Computed densities of states near the Fermi level for a set of crystals of space group P4mm

What follows is a table of densities of states near the Fermi level for 9 crystals of space group P4mm, computed with CP2K at the PBE level. The crystal structures used here had already been relaxed with PBEsol before these calculations were run. No calculation is needed for the mean atomic mass, which is obtained from the composition given by the formula.

\begin{tabular}{lrr}
\hline
crystal & DOS within 0.2 eV of the Fermi level (states/eV per atom) & mean atomic mass (u) \\
\hline
Al3CoNiRu & 0.400 & 49.94 \\
Mn3In2Ru3C2 & 0.562 & 72.17 \\
Al3Ni2Cu & 0.356 & 43.65 \\
AlAg2Ir2As & 0.194 & 117.01 \\
BaPd2CS & 0.336 & 78.85 \\
BaPd2SeC & 0.365 & 88.23 \\
TiAlNiRu & 0.374 & 58.65 \\
Ba2ZrHfAs4 & 0.066 & 105.51 \\
NaLiFe2As2 & 0.569 & 48.58 \\
\hline
\end{tabular}

Among the crystals listed, the highest density of states near the Fermi level belongs to NaLiFe2As2 (0.569 states/eV per atom) and the lowest density of states near the Fermi level to Ba2ZrHfAs4 (0.066 states/eV per atom). A higher density of states near the Fermi level mostly goes together with a lower mean atomic mass in this set, with some exceptions. Set against Al3Ni2Cu, Mn3In2Ru3C2 breaks the pattern: with 0.562 states/eV per atom its density of states near the Fermi level is higher than the 0.356 states/eV per atom of Al3Ni2Cu, but with 72.17 u its mean atomic mass is higher than the 43.65 u of Al3Ni2Cu. Averaged over the 3 crystals that contain barium, the density of states near the Fermi level is 0.256 states/eV per atom. For the remaining crystals the mean is 0.409 states/eV per atom.

The calculations say nothing about whether each of these crystals can be made, and a number of them exist only on paper.